Table of lattice parameter a and density of states near the Fermi level for crystals of space group Pm-3n

Here the calculated lattice parameter a and density of states near the Fermi level are shown for 12 crystals of space group Pm-3n. The values come from PBE calculations carried out in CP2K. Unlike the other columns, the mean atomic mass needs no calculation, since it is fixed by the formula alone.

| crystal | mean atomic mass (u) | a (Å) | DOS within 0.2 eV of the Fermi level (states/eV per atom) |
|---|---|---|---|
| Cr3Si | 46 | 4.51 | 0.7 |
| Cr3Ge | 57 | 4.58 | 0.8 |
| Mo3Si | 79 | 4.92 | 0.4 |
| AlMo3 | 79 | 4.98 | 0.5 |
| GaMo3 | 89 | 4.98 | 0.5 |
| OsMo3 | 120 | 4.98 | 1.0 |
| Ti3Ir | 84 | 5.01 | 1.4 |
| Ti3Pt | 85 | 5.05 | 1.2 |
| TiMo3 | 84 | 5.05 | 1.0 |
| V3Pb | 90 | 5.06 | 1.4 |
| Nb3Pt | 118 | 5.18 | 1.3 |
| Nb3Al | 76 | 5.19 | 1.6 |

The lattice parameter a mostly follows the density of states near the Fermi level, so that a higher density of states near the Fermi level tends to come with a larger lattice parameter a. AlMo3 and Cr3Ge are one counterexample. The density of states near the Fermi level of Cr3Ge (0.8 states/eV per atom) is higher than that of AlMo3 (0.5 states/eV per atom), but the lattice parameter a of Cr3Ge (4.58 Å) is smaller than that of AlMo3 (4.98 Å).